**Reading a table of mean nearest-neighbour distance and surface energy for films that contain sulfur**

We calculated the mean nearest-neighbour distance and surface energy of 8 films that contain sulfur with PET-OMat-S+D3(BJ), running the calculations in UPET. The table gathers the results.

| crystal | crystal structure | film | mean nearest-neighbour distance (Å) | surface energy (J/m²) |
|---|---|---|---|---|
| Ba2SO(11-20) | R-3m | 6.2 Å | 2.72 | 0.76 |
| HgS(110) | zinc blende | 18.7 Å | 2.53 | 0.37 |
| MgCd4TeS4(100) | I-4m2 | 8.6 Å | 2.51 | 0.51 |
| Ag2S(100) | Cmcm | 7.0 Å | 2.45 | 0.68 |
| Mg3Se2S(10-10) | P-3m1 | 6.6 Å | 2.44 | 1.28 |
| ZnHg2SeS2(11-20) | P3m1 | 4.2 Å | 2.41 | 0.30 |
| AlGaS3(001) | C2/m | 13.8 Å | 2.27 | 0.87 |
| ZnS(11-20) | R3m | 3.8 Å | 2.26 | 0.56 |

It is worth checking whether surface energy and mean nearest-neighbour distance are related. In this table they show no clear connection. The largest mean nearest-neighbour distance belongs to Ba2SO(11-20) (2.72 Å), the smallest to ZnS(11-20) (2.26 Å).